# Exercise: comparing work function, density of states near the Fermi level and net spin moment per atom across films with (001) faces that contain iron

We start from a table of 9 films with (001) faces that contain iron. For each one it gives the work function, density of states near the Fermi level and net spin moment per atom, as calculated with PBEsol in GPAW 26.7.0. These calculations start from structures that had already been relaxed with PBE.

```
crystal           crystal structure                     film  work function (eV)  DOS within 0.2 eV of the Fermi level (states/eV per atom)  net moment per atom (μB)
Fe(001)                         bcc                    5.7 Å                 4.1                                                       1.42                      2.72
Ta2Fe(001)                        –  10 Å, Fe at the surface                 4.3                                                       1.60                      0.56
Ga2FeCo3As2(001)                  –   9 Å, Fe at the surface                 4.4                                                       0.92                      0.35
FeB(001)                       Pnma                    8.0 Å                 4.7                                                       0.68                      0.85
Fe2NiO3(001)                      –  13 Å, Fe at the surface                 4.0                                                       0.73                      1.65
Fe3Co2(001)                       –   9 Å, Co at the surface                 4.1                                                       1.46                      2.22
Fe3Cu2(001)                       –   9 Å, Cu at the surface                 4.3                                                       0.81                      1.50
FeNiCuO3(001)                     –  13 Å, Cu at the surface                 4.7                                                       0.54                      1.05
Ti2FeS4(001)                   C2/m                   10.5 Å                 4.7                                                       0.79                      0.39
```

If we order the crystals by net spin moment per atom, the work function mostly falls along the list. Not every pair follows this. Although FeB(001) has a larger net spin moment per atom than Ga2FeCo3As2(001) (0.85 μB against 0.35 μB), its work function is larger (4.7 eV against 4.4 eV). The trend also fails for FeNiCuO3(001) and Ta2Fe(001): FeNiCuO3(001) has the larger net spin moment per atom of the two (1.05 μB against 0.56 μB), but its work function is larger, 4.7 eV compared with 4.3 eV for Ta2Fe(001). The largest net spin moment per atom in the table is that of Fe(001), at 2.72 μB. At the other end stands Ga2FeCo3As2(001), with 0.35 μB.